Films with (11-20) faces: calculated electron affinity and minimum direct gap

The values in the table were obtained from HSE03 calculations in the unnamed plane-wave code and cover the electron affinity and minimum direct gap of 8 films with (11-20) faces. Structural relaxation had been carried out earlier with PBEsol, and the relaxed structures were used as given.

```
crystal            crystal structure    film  electron affinity (eV)  minimum direct gap (eV)
Li2NbBiO6(11-20)                 R-3   5.2 Å                   5.280                     2.44
AlIn4As2P3(11-20)                R3m   6.2 Å                   4.543                     1.12
ZnCdO2(11-20)                   P3m1   5.1 Å                   4.186                     2.29
ScInO3(11-20)                    R3c  10.8 Å                   4.108                     3.26
AlGa4P5(11-20)                   R3m   3.9 Å                   3.605                     2.67
AlBiO3(11-20)                    R-3   7.6 Å                   3.079                     3.65
ScZnGaO4(11-20)                  R3m   8.2 Å                   2.806                     4.00
ScAlGaN3(11-20)                 P3m1   8.1 Å                   2.345                     2.68
```

The largest electron affinity in the table was found for Li2NbBiO6(11-20) (5.280 eV), the smallest electron affinity for ScAlGaN3(11-20) (2.345 eV). On the whole, the electron affinity was smaller where the minimum direct gap was larger, although the tendency was not strict.

AlBiO3(11-20) did not follow this tendency. Its minimum direct gap was larger than that of ScAlGaN3(11-20) (3.65 eV against 2.68 eV), yet its electron affinity was larger, at 3.079 eV against 2.345 eV. A nearly equal minimum direct gap did not mean a similar electron affinity: AlGa4P5(11-20) (2.67 eV) and ScAlGaN3(11-20) (2.68 eV) gave an electron affinity of 3.605 eV and 2.345 eV, respectively. A mean electron affinity of 2.919 eV was found for the 3 crystals that contain gallium, and one of 4.239 eV for all others.